Table of crystals of space group P-4m2: mean nearest-neighbour distance and density

Below, the mean nearest-neighbour distance and density of 15 crystals of space group P-4m2 are shown. These values were obtained from SevenNet-0+D3(BJ) calculations in SevenNet 0.13.0. No calculation gives the mean atomic mass. It is read from the formula.

```
crystal,mean nearest-neighbour distance (Å),mean atomic mass (u),density (g/cm³)
GaInAs2,2.5207,84,5.424
GeSiC2,1.9164,31,4.654
LaGdPt2Bi2,2.9245,184,11.715
MgZnO2,1.9808,30,4.179
AlInP2,2.4173,51,3.721
In4Sb3P,2.7379,107,5.468
MgMnSe2,2.5364,59,3.881
GaAlAs2,2.4533,62,4.485
CsKMgSe2,3.0095,71,3.398
GaBP2,2.0751,36,3.910
Rb4Al3GaO8,2.1478,39,3.816
AlInBi2,2.8175,140,6.543
ZrHfO4,2.0812,56,8.223
Zr3TiO8,2.0566,37,5.643
In4BiSb3,2.8470,129,5.979
```

In most cases, a larger mean nearest-neighbour distance goes with a higher mean atomic mass. Exceptions may occur. CsKMgSe2 is an exception. Its mean nearest-neighbour distance is larger than that of AlInBi2 (3.0095 Å against 2.8175 Å). Yet its mean atomic mass, 71 u, is lower than that of AlInBi2, 140 u. The mean nearest-neighbour distance ranges from 1.9164 Å for GeSiC2 to 3.0095 Å for CsKMgSe2.